Calculations with PBEsol, performed in VASP, provide the mean nearest-neighbour distance, ionisation energy and surface energy of the 9 films that contain oxygen shown below.

```
crystal        crystal structure    film  mean nearest-neighbour distance (Å)  ionisation energy (eV)  surface energy (J/m²)
BaZnO2(10-10)             P3_121  11.9 Å                                 2.07                   4.235                    0.9
GaAgO2(110)                I-42d   3.6 Å                                 1.93                   6.284                    0.5
Gd2O3(0001)                 R-3c  10.1 Å                                 2.19                   2.846                    1.4
BaSrO2(110)               P4/mmm   5.4 Å                                 2.45                   2.864                    0.4
NbAlO4(100)                 C2/m  11.6 Å                                 1.86                   7.720                    1.5
Li4WO4(101)                 I4/m   8.7 Å                                 1.88                   2.175                    0.4
CuAgO(100)                P4_322  13.2 Å                                 1.90                   5.438                    0.8
GeO2(100)               P4_12_12   5.0 Å                                 1.76                   8.428                    0.5
Cd2As2O7(110)               C2/m   5.5 Å                                 1.80                   7.503                    0.6
```

In most cases, a crystal with a higher ionisation energy than another has the smaller mean nearest-neighbour distance of the two. Compared with Li4WO4(101), BaZnO2(10-10) has a higher ionisation energy (4.235 eV versus 2.175 eV) but a larger mean nearest-neighbour distance (2.07 Å versus 1.88 Å), contrary to the general pattern.